**Density, formation energy and volume per atom for a set of crystals of space group Pm**

For 9 crystals of space group Pm, the density, formation energy and volume per atom were calculated with PBEsol, using VASP. The values are collected below. The column for mean atomic mass is taken from the formula alone.

```
crystal       density (g/cm³)  formation energy (eV/atom)  mean atomic mass (u)  volume per atom (Å³)
CoNi2AgGe4               8.44                     −0.1833                  71.8                  14.1
CoPt5Si2Ge              15.25                     −0.5461                 129.2                  14.1
TiNiW2Ge8                9.27                     −0.1243                  87.9                  15.7
Al3GaInB3N8              4.61                     −0.8615                  25.6                   9.2
CoNi2PtGe4               9.98                     −0.4056                  82.7                  13.8
Si7Ge8Sn                 4.22                      0.0406                  56.0                  22.0
Co2Ir2Si3Ge             10.66                     −0.6004                  82.4                  12.8
TiV3Co3PdSi4             6.67                     −0.6941                  49.7                  12.4
Ni3Si2Ge                 7.13                     −0.4426                  50.8                  11.8
```

Crystals with a higher formation energy mostly have a larger volume per atom as well, though not in every case. Compare Ni3Si2Ge and Co2Ir2Si3Ge: the formation energy is −0.4426 eV/atom for Ni3Si2Ge and −0.6004 eV/atom for Co2Ir2Si3Ge, while the volume per atom is 11.8 Å³ and 12.8 Å³. So here the higher formation energy goes with the smaller volume per atom. The volume per atom is largest for Si7Ge8Sn (22.0 Å³) and smallest for Al3GaInB3N8 (9.2 Å³).